The table lists the minimum direct gaps of 12 crystals that contain antimony, which we calculate with HSE06@PBE in GPAW. We take the crystal structures as relaxed with PBE and do not relax them again. The mean atomic mass does not come from the calculations. It follows from the formula.

| crystal | structure | mean atomic mass (u) | minimum direct gap (eV) |
|---|---|---|---|
| Sb2Te2S | C2/m | 106 | 0.4 |
| Ga7Sb3P4 | Cm | 70 | 0.8 |
| InSb3Te4Se2 | Cm | 115 | 0.9 |
| Ba4Sb2O | I4/mmm | 116 | 1.2 |
| Al3BiSb2 | I-4m2 | 89 | 1.2 |
| B3Sb2As | P3m1 | 58 | 1.3 |
| OsSbP | Pmn2_1 | 114 | 1.5 |
| B2SbAs | P3m1 | 55 | 1.7 |
| AlBSbAs | R3m | 59 | 1.8 |
| K2TaSbO6 | P4/mmm | 48 | 2.6 |
| Ba2BiSbO6 | Fm-3m | 70 | 4.0 |
| KNaNbSbO6 | F-43m | 37 | 4.2 |

- The minimum direct gap is largest for KNaNbSbO6, at 4.2 eV, and smallest for Sb2Te2S, at 0.4 eV.
- The mean atomic mass and the minimum direct gap tend to run in opposite directions: where the mean atomic mass is higher, the minimum direct gap is usually smaller.
- A case that does not fit is the comparison of OsSbP (mean atomic mass 114 u, minimum direct gap 1.5 eV) with Ga7Sb3P4 (mean atomic mass 70 u, minimum direct gap 0.8 eV), where the higher mean atomic mass is accompanied by a larger minimum direct gap.
- A further exception appears for Ba4Sb2O and Sb2Te2S. Although Ba4Sb2O has the higher mean atomic mass, with 116 u against 106 u for Sb2Te2S, the calculation gives Ba4Sb2O a minimum direct gap of 1.2 eV, which is larger than the 0.4 eV of Sb2Te2S.
- The 4 crystals that contain oxygen have a mean minimum direct gap of 3.0 eV, and the others have one of 1.2 eV.

The protocol does not test whether every crystal here can be made. Some are known only from calculations.